For 15 crystals that contain copper, the density and minimum direct gap were calculated with LDA, using VASP, and are collected in the following table. The mean atomic mass in the table was not calculated but follows from the formula of each crystal.

```
crystal,mean atomic mass (u),density (g/cm³),minimum direct gap (eV)
CuAuO (Cmme),92.2,10.7,0.197
AlCuSe2 (I-42d),62.1,5.0,1.021
Al2Cu2Se3S (C2),56.3,4.7,1.210
Cu2HgO4 (I4_1/amd),56.0,7.9,0.727
Cu5AgCl6 (P3m1),53.2,4.8,0.367
InCuO2 (P6_3/mmc),52.6,6.6,0.841
AlCuSeS (R3m),50.4,4.4,0.254
Cu2GeS3 (Cc),49.3,4.7,0.209
TiCu4S4 (I-42m),47.8,4.9,1.741
ZnCu2SiS4 (I-42m),43.6,4.2,1.329
AlInCu2O4 (P-3m1),41.6,6.0,1.450
GaCuO2 (R-3m),41.3,6.5,1.885
CuScO2 (P6_3/mmc),35.1,4.8,2.344
CuBS2 (I-42d),34.6,4.3,1.637
CuH (wurtzite),32.3,7.2,1.419
```

The minimum direct gap ranges from 0.197 eV for CuAuO to 2.344 eV for CuScO2. The minimum direct gap and the mean atomic mass broadly run in opposite directions: the crystals with a larger minimum direct gap mostly have a lower mean atomic mass. This does not hold for AlCuSe2 and Cu2GeS3. The minimum direct gap of AlCuSe2 is larger (1.021 eV against 0.209 eV), but its mean atomic mass is higher, at 62.1 u against 49.3 u.

As is usual for LDA, the volumes are expected to be slightly smaller than measured, and the densities accordingly slightly too high.